Change in volume per atom and distance to the site's neighbours for a set of point defects in crystals that contain indium

Below are change in volume per atom and distance to the site's neighbours of 13 point defects in crystals that contain indium, calculated with LDA using VASP.

| crystal | crystal structure | defect | change in volume (%) | mean distance to neighbours (Å) |
|---|---|---|---|---|
| AlIn3N4 | P3m1 | C-doped, cell of 32 atoms | 0.36 | 2.126 |
| Al3InC3 | P-6m2 | 8.33% N | −1.15 | 2.045 |
| In5AsP4 | R3m | 20% Pb | 4.78 | 2.688 |
| AlInAsP | R3m | Si-doped, cell of 28 atoms | −2.41 | 2.334 |
| ZnAlInS4 | I-4 | Hg-doped, cell of 35 atoms | −0.37 | 2.500 |
| In2S3 | R-3c | Cd-doped, cell of 30 atoms | 0.11 | 2.635 |
| Sc3AlInN5 | R3m | Co-doped, cell of 40 atoms | −0.90 | 2.097 |
| AlGa2InO6 | R3 | Zn-doped, cell of 40 atoms | −1.08 | 2.104 |
| GaIn2P3 | P3m1 | Hg-doped, cell of 24 atoms | −0.44 | 2.483 |
| Al2In2As3P | R3m | Mg-doped, cell of 32 atoms | 0.51 | 2.535 |
| GaIn7As8 | Pm | 14.3% Sn | 1.78 | 2.643 |
| In2AsP | P-4m2 | 12.5% Pb | 2.98 | 2.695 |
| ScInCu2O4 | P-3m1 | 6.25% N | 0.15 | 1.767 |

The largest change in volume per atom in the table belongs to In5AsP4 with 20% Pb, at 4.78 %, and the smallest to Si-doped AlInAsP, at −2.41 %. Crystals with a larger change in volume per atom mostly have a larger distance to the site's neighbours as well. Compare ScInCu2O4 with 6.25% N with Si-doped AlInAsP. ScInCu2O4 with 6.25% N has the larger change in volume per atom, 0.15 % against −2.41 %, and still its distance to the site's neighbours of 1.767 Å is smaller than the 2.334 Å of Si-doped AlInAsP. Split by whether they contain aluminium, the crystals differ in mean change in volume per atom: −0.72 % for those 7, 1.56 % for the others.